The lattice parameter b, density and volume per atom of crystals of space group P2_1/c that contain selenium

This table holds calculated lattice parameter b, density and volume per atom for 16 crystals of space group P2_1/c that contain selenium. The method was MACE-MPA-0, run in MACE.

```
crystal   b (Å)  density (g/cm³)  volume per atom (Å³)
TaSeN      5.86             10.2                 14.85
IrRuSe4    6.03              9.2                 18.32
PdPtSe4    6.23              8.5                 20.13
TaRuSe4    6.17              8.4                 19.76
HfSe2      6.78              8.1                 22.96
FeAsSe     5.82              7.4                 15.76
HfVSe4     6.45              6.7                 22.41
La2Se2O    7.48              6.1                 24.72
VInSe4     6.48              6.0                 22.39
ZrSe2      6.79              5.9                 23.48
SiPb2Se4   7.40              5.8                 30.89
SiSnSe4    6.91              5.2                 24.57
GeSnSe4    6.91              5.1                 27.42
SnPSe3     7.92              4.6                 27.79
BaPSe3     8.21              4.4                 30.57
GeSe2O6    6.83              4.1                 14.86
```

Crystals with a larger volume per atom mostly have a larger lattice parameter b as well. Check PdPtSe4 and GeSe2O6 for yourself. PdPtSe4 has the larger volume per atom (20.13 Å³, against 14.86 Å³ for GeSe2O6), yet its lattice parameter b (6.23 Å) is smaller than that of GeSe2O6 (6.83 Å). For SiPb2Se4, the volume per atom is 30.89 Å³. No other crystal here reaches that. At the other end stands TaSeN, with 14.85 Å³. 3 crystals in the table contain tin. Their mean volume per atom is 26.59 Å³. The others average 21.62 Å³.